**Crystals that contain aluminium compared by mean nearest-neighbour distance, band gap and Fermi velocity**

For 6 crystals that contain aluminium, the mean nearest-neighbour distance, band gap and Fermi velocity given here were calculated with PBE+D3(BJ), using VASP.

```
crystal  structure  mean nearest-neighbour distance (Å)  band gap (eV)  mean Fermi velocity (×10⁵ m/s)
AlAsPN       P-6m2                               2.1640           0.00                           3.959
AlAuPCl        R3m                               2.5006           0.00                           4.604
AlAuSeO       Pmm2                               2.2366           0.00                           5.586
Al2SbP       P-6m2                               2.4670           0.00                           5.683
AlTlAs2     P4/mmm                               2.7866           0.00                           8.470
ZnAlCd        P4mm                               2.6761           0.00                          10.437
```

- Of all entries, the mean nearest-neighbour distance is largest for AlTlAs2 and smallest for AlAsPN, the values being 2.7866 Å and 2.1640 Å respectively.
- In general, a higher Fermi velocity goes together with a larger mean nearest-neighbour distance in this set, although the relation is not strict.
- An exception is AlAuSeO compared with AlAuPCl: its Fermi velocity is higher, 5.586 ×10⁵ m/s against 4.604 ×10⁵ m/s, yet its mean nearest-neighbour distance, 2.2366 Å, is smaller than the 2.5006 Å of AlAuPCl.